This table gives computed band gaps for 8 crystals that contain scandium. The calculations used G0W0@PBE as implemented in VASP. The crystal structures were relaxed beforehand with PBEsol. The calculations do not produce the mean atomic mass. We obtain it from the formula of each crystal.

| crystal | structure | mean atomic mass (u) | band gap (eV) |
|---|---|---|---|
| ScF3 | ReO3 type | 25.5 | 10.890 |
| ScAl2BiO6 | R3 | 40.4 | 4.332 |
| ScAl2InO6 | Imm2 | 31.0 | 4.085 |
| CuScO2 | P6_3/mmc | 35.1 | 3.493 |
| ScGaO3 | R3m | 32.5 | 3.412 |
| Sc2AlGaS6 | R3 | 37.9 | 2.668 |
| KMgScN2 | P-4m2 | 27.3 | 2.582 |
| Sc4AlGaN6 | Cm | 30.0 | 2.067 |

The table gives no clear link between the mean atomic mass and the band gap.